For 9 crystals of space group R3m I calculated the band gaps with WC, using FLEUR MaX-R8.1, and collected the results in the table below. The crystal structures were relaxed beforehand with PBE, not with the method used for these values. The mean atomic mass column needs no calculation at all, since the formula fixes it.

| crystal | mean atomic mass (u) | band gap (eV) |
|---|---|---|
| LuYBiP | 126.0 | 0.0 |
| AlBN2 | 16.5 | 3.1 |
| GeTe | 100.1 | 0.5 |
| LuYBiSb | 148.7 | 0.0 |
| LuYBiAs | 136.9 | 0.0 |
| Zr2Co2BiSb | 105.2 | 1.0 |
| VAlC2 | 25.5 | 0.8 |
| BaSrCa2N2Cl2 | 50.5 | 1.5 |
| TaNb2V2N5 | 53.9 | 0.0 |

There is a general tendency for the mean atomic mass to be lower when the band gap is larger, but it is a tendency, not a strict rule. Compare Zr2Co2BiSb with TaNb2V2N5. Although Zr2Co2BiSb has the larger band gap, 1.0 eV against 0.0 eV, its mean atomic mass of 105.2 u is higher than that of TaNb2V2N5, 53.9 u. Among the 3 crystals that contain nitrogen, the mean band gap is 1.5 eV. The remaining crystals give 0.4 eV.